The table below lists the distance to the site's neighbours, change in volume per atom and density of states near the Fermi level of 9 point defects in crystals that contain aluminium, all calculated with r2SCAN in the unnamed plane-wave code.

| crystal | crystal structure | defect | mean distance to neighbours (Å) | change in volume (%) | DOS within 0.4 eV of the Fermi level (states/eV per atom) |
|---|---|---|---|---|---|
| AlCu | C2/m | 10% Sn | 2.79 | 3.26 | 0.219 |
| Al5Mo | R-3c | Pb-doped, cell of 36 atoms | 2.88 | 2.22 | 0.272 |
| Mg6AlSn | P-6m2 | In-doped, cell of 24 atoms | 3.14 | 0.59 | 0.381 |
| Ti2AlC | P6_3/mmc | Nb-doped, cell of 32 atoms | 2.15 | 0.35 | 0.368 |
| Al2Cu | I4/mcm | 25% Li | 2.92 | 0.19 | 0.270 |
| TiAl10Mo | R-3 | Ge-doped, cell of 48 atoms | 2.81 | −0.03 | 0.354 |
| Ta4AlC3 | P6_3/mmc | 12.5% Ti | 2.20 | −1.27 | 0.244 |
| Al | I4/mmm | 3.12% Ru | 2.75 | −1.42 | 0.354 |
| Y2Al3SiSn | Cm | As-doped, cell of 28 atoms | 2.89 | −1.77 | 0.270 |

The distance to the site's neighbours and the density of states near the Fermi level do not appear to be related in any clear way for these crystals. For AlCu with 10% Sn the distance to the site's neighbours is 2.79 Å, for Ge-doped TiAl10Mo it is 2.81 Å, hardly different. The density of states near the Fermi level of the two, 0.219 states/eV per atom and 0.354 states/eV per atom, differs clearly. The density of states near the Fermi level spans a range from 0.219 states/eV per atom for AlCu with 10% Sn up to 0.381 states/eV per atom for In-doped Mg6AlSn.